Comparing point defects in crystals that contain tungsten by maximum shift of a host atom, defect formation energy and density of states near the Fermi level

Here we collect 12 point defects in crystals that contain tungsten and their maximum shift of a host atom, defect formation energy and density of states near the Fermi level. Every value was calculated with PBEsol, using the unnamed code.

```
crystal   crystal structure                                                               defect  max. shift of a host atom (Å)  defect formation energy (eV)  DOS within 0.4 eV of the Fermi level (states/eV per atom)
W2MoN3                P-6m2  W vacancy, +2% biaxial strain in the (0001) plane, cell of 23 atoms                          0.115                          -1.2                                                       0.46
Pt2W                   Immm                                   Pt-on-W antisite, cell of 27 atoms                          0.032                          -0.1                                                       0.60
WMo8                 I4/mmm            W-on-Mo antisite (next to 6 Mo and 2 W), cell of 27 atoms                          0.003                           0.0                                                       0.63
Co3W               P6_3/mmc                                     N interstitial, cell of 25 atoms                          0.188                           0.8                                                       0.91
Ta2WMoC4               Amm2             C vacancy (next to 1 Mo, 3 Ta and 2 W), cell of 23 atoms                          0.041                           1.4                                                       0.48
TaCo6W                P-6m2                    Ta-on-Co antisite (site 2 of 2), cell of 24 atoms                          0.185                           1.6                                                       0.90
TaWMoP3                P3m1                                          W vacancy, cell of 23 atoms                          0.091                           2.2                                                       0.39
WSiGe                  C2/m                                          W vacancy, cell of 35 atoms                          0.133                           2.3                                                       0.19
WP2                  Cmc2_1                            P vacancy (4-fold site), cell of 35 atoms                          0.291                           2.7                                                       0.32
Nb2WCN2                P3m1                                          C vacancy, cell of 23 atoms                          0.030                           3.2                                                       0.36
TiIr2WO8               Immm             O vacancy (next to 1 Ir, 1 Ti and 1 W), cell of 23 atoms                          0.595                           3.8                                                       0.23
W4Si5Ge3               Amm2           Si-on-W antisite (next to 2 Ge and 8 Si), cell of 24 atoms                          0.185                           4.2                                                       0.28
```

The highest density of states near the Fermi level in the table belongs to the N interstitial in Co3W (0.91 states/eV per atom), the lowest density of states near the Fermi level to the W vacancy in WSiGe (0.19 states/eV per atom). On the whole, the density of states near the Fermi level and the defect formation energy move in opposite directions: a higher density of states near the Fermi level tends to come with a lower defect formation energy. The Ta-on-Co antisite in TaCo6W and the W vacancy in W2MoN3 do not follow this. The density of states near the Fermi level of the Ta-on-Co antisite in TaCo6W is higher (0.90 states/eV per atom versus 0.46 states/eV per atom), but its defect formation energy of 1.6 eV is higher than the -1.2 eV of the W vacancy in W2MoN3. Likewise, the N interstitial in Co3W has the higher density of states near the Fermi level when set against the Pt-on-W antisite in Pt2W (0.91 states/eV per atom and 0.60 states/eV per atom), yet its defect formation energy is higher, with 0.8 eV for the N interstitial in Co3W and -0.1 eV for the Pt-on-W antisite in Pt2W. For the defect energies, atoms are exchanged with the pure elements, and the defects carry no charge.